None of the values below were measured. The transverse speed of sound and elastic constant C33 of these 10 crystals that contain germanium were calculated with PBEsol in the unnamed plane-wave code.

| crystal | structure | transverse speed of sound (km/s) | C33 (GPa) |
|---|---|---|---|
| GeSnSeS | R3m | 2.3 | 58 |
| Ge11Pb3 | R3m | 2.1 | 101 |
| SrRhGe3 | I4mm | 2.4 | 152 |
| Si3Ge | P3m1 | 4.3 | 201 |
| ThRu2Ge2 | I4/mmm | 2.6 | 261 |
| ThOs2Ge2 | I4/mmm | 2.4 | 278 |
| TiWSi2Ge2 | P4mm | 4.0 | 347 |
| Fe3Ge2 | P-6m2 | 3.1 | 348 |
| Si4GeC5 | I-4 | 6.8 | 378 |
| SiGe4SnN8 | R3m | 5.0 | 496 |

Looking at transverse speed of sound alone, Si4GeC5 leads with 6.8 km/s, and Ge11Pb3 trails with 2.1 km/s. Where the elastic constant C33 is higher, the transverse speed of sound is mostly higher too. Not every pair fits. With an elastic constant C33 of 278 GPa, ThOs2Ge2 is ahead of Si3Ge at 201 GPa, but its transverse speed of sound of 2.4 km/s is lower than the 4.3 km/s of Si3Ge. Among the 4 crystals that contain silicon, the mean transverse speed of sound is 5.0 km/s. For all the others it is 2.5 km/s.